Calculated values: mean nearest-neighbour distance, maximum zone-centre phonon frequency without LO shift, density and minimum optical phonon frequency of crystals of space group P-43m

All values below are calculated results, not measurements: mean nearest-neighbour distance, maximum zone-centre phonon frequency without LO shift, density and minimum optical phonon frequency of 8 crystals of space group P-43m, obtained with MACE-MPA-0 using MACE 0.3.16.

| crystal | mean nearest-neighbour distance (Å) | max. phonon at Γ, no LO shift (cm⁻¹) | density (g/cm³) | min. optical phonon at Γ (cm⁻¹) |
|---|---|---|---|---|
| Cu4SO | 1.908 | 461.17 | 5.06 | −37 |
| Zr3HfS8 | 2.537 | 352.09 | 4.71 | 11 |
| GaIn3Sb4 | 2.764 | 187.17 | 5.43 | 44 |
| W4GeC3 | 2.123 | 522.67 | 11.31 | 45 |
| Ta4GeC3 | 2.161 | 591.30 | 10.58 | 49 |
| GaIn3As4 | 2.585 | 221.28 | 5.25 | 54 |
| GaIn3P4 | 2.486 | 320.24 | 4.43 | 70 |
| GaIn3N4 | 2.064 | 584.89 | 6.55 | 116 |

Knowing the minimum optical phonon frequency of a crystal here tells you little about its maximum zone-centre phonon frequency without LO shift. The 4 crystals that contain indium have a mean minimum optical phonon frequency of 71 cm⁻¹, the rest a mean of 17 cm⁻¹. Read the minus signs in the phonon frequencies as imaginary frequencies. Where they appear, the structure is not stable in the form used for the calculation.